Computed work function and density of states near the Fermi level in films that contain carbon

For 7 films that contain carbon I calculated the work function and density of states near the Fermi level with PBEsol, using VASP 6.6.1. The results are in the table. The structures were not relaxed in these runs, as that had already been done with PBE.

| crystal | crystal structure | film | work function (eV) | DOS within 0.2 eV of the Fermi level (states/eV per atom) |
|---|---|---|---|---|
| Ti2TaC3(010) | Immm | 8.8 Å | 4.062 | 0.24 |
| Zr3CN2(010) | Immm | 9.3 Å | 2.625 | 0.24 |
| Si6GeC(010) | Cm | 9.3 Å | 4.918 | 0.27 |
| Ge3C(11-20) | R3m | 5.5 Å | 4.665 | 0.46 |
| Ta3W2C5(11-20) | – | 8 Å, W at the surface | 4.668 | 0.60 |
| ZrC(001) | rock salt | 14.1 Å | 4.066 | 0.16 |
| TiMoC(11-20) | P3m1 | 7.5 Å | 3.595 | 0.79 |

I could not see any clear link between the density of states near the Fermi level and the work function in these results. Si6GeC(010) had the largest work function in the table (4.918 eV), and Zr3CN2(010) had the smallest work function (2.625 eV).